# Volume per atom, Poisson's ratio, bulk modulus and Young's modulus of crystals that contain yttrium

We calculated the volume per atom, Poisson's ratio, bulk modulus and Young's modulus of 12 crystals that contain yttrium with r2SCAN+D3(BJ). The calculations were run in the unnamed code. The results are in the table.

| crystal | volume per atom (Å³) | Poisson's ratio | bulk modulus (GPa) | Young's modulus (GPa) |
|---|---|---|---|---|
| YSc2GaN4 (I4/mmm) | 11.7 | 0.23 | 201.1 | 321.4 |
| YSc2AlN4 (I4/mmm) | 11.5 | 0.21 | 207.6 | 359.2 |
| LaYI2O2 (Imma) | 25.2 | 0.22 | 33.0 | 55.2 |
| YBiS2O (P4/nmm) | 21.2 | 0.31 | 72.3 | 84.3 |
| YScInN3 (P3m1) | 12.7 | 0.25 | 191.1 | 285.9 |
| YScAlN3 (P3m1) | 11.3 | 0.25 | 209.8 | 317.0 |
| YIO (P4/nmm) | 23.7 | 0.23 | 35.8 | 58.3 |
| Y2O3 (Ia-3) | 14.8 | 0.31 | 151.7 | 173.6 |
| YScGaN3 (P3m1) | 11.6 | 0.31 | 201.7 | 230.0 |
| YI (P-3m1) | 35.5 | 0.36 | 24.4 | 20.8 |
| YSc2InN4 (I4/mmm) | 12.5 | 0.23 | 195.8 | 319.4 |
| Y2O3 (P-3m1) | 13.4 | 0.34 | 154.5 | 147.0 |

The volume per atom is largest for YI, at 35.5 Å³. It is smallest for YScAlN3, at 11.3 Å³. The order by bulk modulus is exactly the reverse of the order by volume per atom. The mean volume per atom is 28.1 Å³ for the 3 crystals that contain iodine. It is 13.4 Å³ for the other crystals.